The minimum optical phonon frequency, maximum zone-centre phonon frequency without LO shift and mean nearest-neighbour distance shown in the table for 9 crystals that contain oxygen are not measured but computed, using PBE+D3(BJ) as implemented in the unnamed code.

```json
[
  {"crystal": "SnSb2O4 (R-3m)", "min. optical phonon at Γ (cm⁻¹)": -164, "max. phonon at Γ, no LO shift (cm⁻¹)": 347, "mean nearest-neighbour distance (Å)": 2.34},
  {"crystal": "AlBiO3 (R-3)", "min. optical phonon at Γ (cm⁻¹)": 106, "max. phonon at Γ, no LO shift (cm⁻¹)": 706, "mean nearest-neighbour distance (Å)": 1.95},
  {"crystal": "V2Mo2O11 (R-3m)", "min. optical phonon at Γ (cm⁻¹)": -461, "max. phonon at Γ, no LO shift (cm⁻¹)": 992, "mean nearest-neighbour distance (Å)": 1.77},
  {"crystal": "AlCuO2 (P4/mmm)", "min. optical phonon at Γ (cm⁻¹)": -337, "max. phonon at Γ, no LO shift (cm⁻¹)": 823, "mean nearest-neighbour distance (Å)": 1.96},
  {"crystal": "Sr2CaCu2Sb2O8 (I4/mmm)", "min. optical phonon at Γ (cm⁻¹)": -290, "max. phonon at Γ, no LO shift (cm⁻¹)": 720, "mean nearest-neighbour distance (Å)": 2.12},
  {"crystal": "ZnO (P4/nmm)", "min. optical phonon at Γ (cm⁻¹)": -199, "max. phonon at Γ, no LO shift (cm⁻¹)": 555, "mean nearest-neighbour distance (Å)": 2.01},
  {"crystal": "YBiS2O (P4/nmm)", "min. optical phonon at Γ (cm⁻¹)": 30, "max. phonon at Γ, no LO shift (cm⁻¹)": 515, "mean nearest-neighbour distance (Å)": 2.46},
  {"crystal": "PbGeO3 (Cmcm)", "min. optical phonon at Γ (cm⁻¹)": 50, "max. phonon at Γ, no LO shift (cm⁻¹)": 624, "mean nearest-neighbour distance (Å)": 2.06},
  {"crystal": "RuBiO3 (R-3)", "min. optical phonon at Γ (cm⁻¹)": -101, "max. phonon at Γ, no LO shift (cm⁻¹)": 497, "mean nearest-neighbour distance (Å)": 2.06}
]
```

Of all the crystals in the table, YBiS2O has the largest mean nearest-neighbour distance, at 2.46 Å, whereas V2Mo2O11 has the smallest mean nearest-neighbour distance, at 1.77 Å. Crystals with a higher maximum zone-centre phonon frequency without LO shift tend to have a smaller mean nearest-neighbour distance, although this is a tendency rather than a strict rule. A counterexample is provided by Sr2CaCu2Sb2O8, whose maximum zone-centre phonon frequency without LO shift of 720 cm⁻¹ is higher than the 555 cm⁻¹ of ZnO, while its mean nearest-neighbour distance (2.12 Å) is nevertheless larger than the 2.01 Å of ZnO. By convention, imaginary phonon frequencies are written in the table as negative numbers, and a structure that has them is not stable in the form shown.